The table below lists the band gap and maximum zone-centre phonon frequency without LO shift of 8 crystals that contain iodine. All values were calculated with PBE using VASP.

| crystal | structure | band gap (eV) | max. phonon at Γ, no LO shift (cm⁻¹) |
|---|---|---|---|
| LiI | NiAs type | 4.2 | 327.4 |
| NaAg3I4 | P-43m | 1.8 | 144.3 |
| Cu2IBr | Pmc2_1 | 0.8 | 150.2 |
| CuAgHgI4 | P222 | 0.6 | 126.3 |
| Pb2SbI | P3m1 | 0.4 | 111.3 |
| BaCu2PI | I4mm | 0.3 | 338.3 |
| LiCrAsI | P3m1 | 0.0 | 307.2 |
| Na2PdI6 | I4/mmm | 0.0 | 202.9 |

For these crystals the maximum zone-centre phonon frequency without LO shift does not follow the band gap in any clear way.